Table: distance to the site's neighbours, change in volume per atom and substitution energy for point defects in crystals that contain mercury

We calculate distance to the site's neighbours, change in volume per atom and substitution energy for 14 point defects in crystals that contain mercury with PET-MAD-S 1.6, using UPET, and list them below.

\begin{tabular}{lrrrrr}
\hline
crystal & crystal structure & defect & mean distance to neighbours (Å) & change in volume (\%) & substitution energy (eV) \\
\hline
Cd5HgO6 & C2/m & Zn-doped, cell of 36 atoms & 2.22 & -1.3 & -0.1 \\
Cu2HgSnS4 & I-42m & Al-doped, cell of 32 atoms & 2.27 & -1.9 & -2.0 \\
Cd3HgS4 & P-43m & Al-doped, cell of 32 atoms & 2.30 & -1.9 & -2.2 \\
ZnCd2Hg3Te3S3 & Cm & P-doped, cell of 36 atoms & 2.32 & -0.2 & 0.9 \\
Cd3HgSe2S2 & Pmm2 & P-doped, cell of 32 atoms & 2.47 & -0.6 & 1.5 \\
CuAgHgSnS4 & I-4 & In-doped, cell of 32 atoms & 2.48 & -0.1 & -0.5 \\
MgCdHgS3 & P3m1 & In-doped, cell of 24 atoms & 2.49 & -0.2 & -0.9 \\
Cd7HgTe2Se6 & Amm2 & As-doped, cell of 32 atoms & 2.56 & 0.0 & 1.7 \\
Cd3HgSe4 & P3m1 & Au-doped, cell of 32 atoms & 2.60 & -0.6 & 2.2 \\
Ga2HgTe4 & I-4 & Zn-doped, cell of 35 atoms & 2.64 & -0.4 & 0.3 \\
Cu2HgSnTe4 & I-42m & Zn-doped, cell of 32 atoms & 2.69 & -1.4 & -0.7 \\
Cd3Hg3Se5S & P3m1 & Br-doped, cell of 36 atoms & 2.93 & 0.8 & -0.3 \\
HgS & zinc blende & Br-doped, cell of 32 atoms & 2.99 & 1.6 & -0.7 \\
ZnHg3Te4 & P-43m & I-doped, cell of 32 atoms & 3.11 & 1.3 & -0.3 \\
\hline
\end{tabular}

Splitting the table gives a mean change in volume per atom of -1.1 % for the 3 crystals that contain tin and -0.1 % for the rest. Across the table, changes in volume per atom and distances to the site's neighbours mostly rise together. Not every pair follows the rule. The change in volume per atom of P-doped ZnCd2Hg3Te3S3 is larger than that of Zn-doped Cu2HgSnTe4, -0.2 % against -1.4 %, yet its distance to the site's neighbours, 2.32 Å, is smaller than that of Zn-doped Cu2HgSnTe4, 2.69 Å. The defect energies use the pure elements as the source and sink of atoms. The defects themselves are neutral.